## Transverse speed of sound and Poisson's ratio across crystals that contain aluminium

Here are calculated transverse speed of sound and Poisson's ratio for 6 crystals that contain aluminium. The calculations were done with PBEsol in Quantum ESPRESSO 7.5.

```json
[
  {"crystal": "ScAlAu2 (Heusler)", "transverse speed of sound (km/s)": 1.53, "Poisson's ratio": 0.4061},
  {"crystal": "AlCuAg (P3m1)", "transverse speed of sound (km/s)": 2.30, "Poisson's ratio": 0.3536},
  {"crystal": "AlGaBiP (Pmm2)", "transverse speed of sound (km/s)": 2.33, "Poisson's ratio": 0.2825},
  {"crystal": "Al2Co (CdI2 type)", "transverse speed of sound (km/s)": 3.70, "Poisson's ratio": 0.2806},
  {"crystal": "Al2CS (I-42d)", "transverse speed of sound (km/s)": 5.00, "Poisson's ratio": 0.2590},
  {"crystal": "Al3BP2N2 (P-4m2)", "transverse speed of sound (km/s)": 5.62, "Poisson's ratio": 0.2460}
]
```

In this table, transverse speed of sound runs opposite to Poisson's ratio in order without a single exception.